# Calculated bulk modulus, formation energy, Young's modulus and maximum zone-centre phonon frequency without LO shift for crystals that contain nickel

For 12 crystals that contain nickel, we calculated the bulk modulus, formation energy, Young's modulus and maximum zone-centre phonon frequency without LO shift with PET-OMat-S in UPET 0.3.1, and the results are listed in the table.

| crystal | bulk modulus (GPa) | formation energy (eV/atom) | Young's modulus (GPa) | max. phonon at Γ, no LO shift (cm⁻¹) |
|---|---|---|---|---|
| MnFe2NiB2 (Fmm2) | 223.69 | -0.29 | 308 | 531.9 |
| Hf2CoNi3Si4 (Cm) | 175.98 | -0.74 | 185 | 505.1 |
| Ni5Pt3Si8 (Cm) | 169.05 | -0.54 | 177 | 405.9 |
| Co3NiRuSi10 (Cm) | 156.54 | -0.40 | 144 | 402.8 |
| Ni3PtSi8 (Cmmm) | 141.39 | -0.35 | 71 | 392.8 |
| Ni2IrSi6 (P-3m1) | 154.41 | -0.39 | 94 | 372.3 |
| MnCoNi2 (Pmm2) | 153.31 | -0.05 | 212 | 283.5 |
| FeCoNi2 (Pmmm) | 188.09 | -0.04 | 223 | 271.9 |
| Fe2CoNi4Pd (Pmmm) | 171.84 | -0.05 | 222 | 264.3 |
| Co2NiAg (I4/mmm) | 159.63 | 0.32 | 139 | 244.5 |
| Ni2CuAg3Sn2 (Pm) | 100.53 | 0.03 | 46 | 187.0 |
| NiAg7 (Cmmm) | 98.51 | 0.09 | 69 | 184.9 |

Here formation energy and maximum zone-centre phonon frequency without LO shift tend to go in opposite directions: where the formation energy is higher, the maximum zone-centre phonon frequency without LO shift is mostly lower. A counterexample is MnFe2NiB2, which has a higher formation energy than Co3NiRuSi10 (-0.29 eV/atom against -0.40 eV/atom) and still a maximum zone-centre phonon frequency without LO shift that is higher (531.9 cm⁻¹ against 402.8 cm⁻¹). The maximum zone-centre phonon frequency without LO shift runs from 184.9 cm⁻¹ for NiAg7 up to 531.9 cm⁻¹ for MnFe2NiB2. Among the crystals that contain silver, of which there are 3, the maximum zone-centre phonon frequency without LO shift averages 205.5 cm⁻¹. The rest of the table averages 381.2 cm⁻¹.